# Results for crystals that contain magnesium: static permittivity, elastic constant C12, formation energy and refractive index

This table contains 6 crystals that contain magnesium. Their static permittivity, elastic constant C12, formation energy and refractive index were not taken from experiment but calculated with PBEsol in the unnamed plane-wave code.

\begin{tabular}{lrrrr}
\hline
crystal & static relative permittivity & C12 (GPa) & formation energy (eV/atom) & long-wavelength refractive index \\
\hline
Mg3ZnC4N8 (R-3m) & 10.87 & 51.60 & -0.5034 & 1.95 \\
MgZn3C4N8 (R-3m) & 15.12 & 64.57 & -0.1878 & 2.14 \\
MgPb2Br6 (P-31m) & 16.12 & 24.84 & -1.1738 & 2.24 \\
MgBe3SeS3 (R3m) & 8.10 & 45.29 & -0.9988 & 2.32 \\
MgSe (rock salt) & 17.48 & 33.86 & -1.2636 & 2.59 \\
MgCu2SiS4 (I-42m) & 9.15 & 76.90 & -0.7531 & 2.64 \\
\hline
\end{tabular}

In general, a higher elastic constant C12 goes with a higher formation energy in this table, although the relation does not hold for every pair. One deviation is found for MgSe and MgPb2Br6. The elastic constant C12 is 33.86 GPa for MgSe and 24.84 GPa for MgPb2Br6, while the formation energy is -1.2636 eV/atom and -1.1738 eV/atom, so the formation energy of MgSe is lower despite its higher elastic constant C12. Among the listed crystals, the formation energy of MgZn3C4N8 is highest and that of MgSe is lowest, with -0.1878 eV/atom and -1.2636 eV/atom respectively.

Whether each of these crystals can actually be made is not established by such calculations, and some are known only on paper.